Films with (101) faces compared by mean nearest-neighbour distance and work function

Here we compare mean nearest-neighbour distance and work function for 7 films with (101) faces. The values come from calculations with PBEsol, run in GPAW 26.7.0.

| crystal | crystal structure | film | mean nearest-neighbour distance (Å) | work function (eV) |
|---|---|---|---|---|
| In(101) | I4/mmm | 13.5 Å | 3.26 | 4.0 |
| FeGe2(101) | I4/mcm | 3.7 Å | 2.40 | 4.5 |
| Ba2Mg(101) | I4/mcm | 14.0 Å | 3.61 | 2.5 |
| Co2B(101) | I4/mcm | 6.4 Å | 2.04 | 4.8 |
| MnSn2(101) | I4/mcm | 8.2 Å | 2.65 | 4.3 |
| NiRuSi4(101) | P4/mmm | 12.7 Å | 2.31 | 5.0 |
| Al4CuRu(101) | P4/mmm | 13.4 Å | 2.47 | 4.3 |

Compare the two ends. NiRuSi4(101) shows the largest work function, 5.0 eV. Ba2Mg(101) shows the smallest work function, 2.5 eV. Work function and mean nearest-neighbour distance tend to move in opposite directions. Where the work function is larger, the mean nearest-neighbour distance is mostly smaller. Not every crystal fits. NiRuSi4(101) has a larger work function than Co2B(101) (5.0 eV against 4.8 eV), but a larger mean nearest-neighbour distance (2.31 Å against 2.04 Å).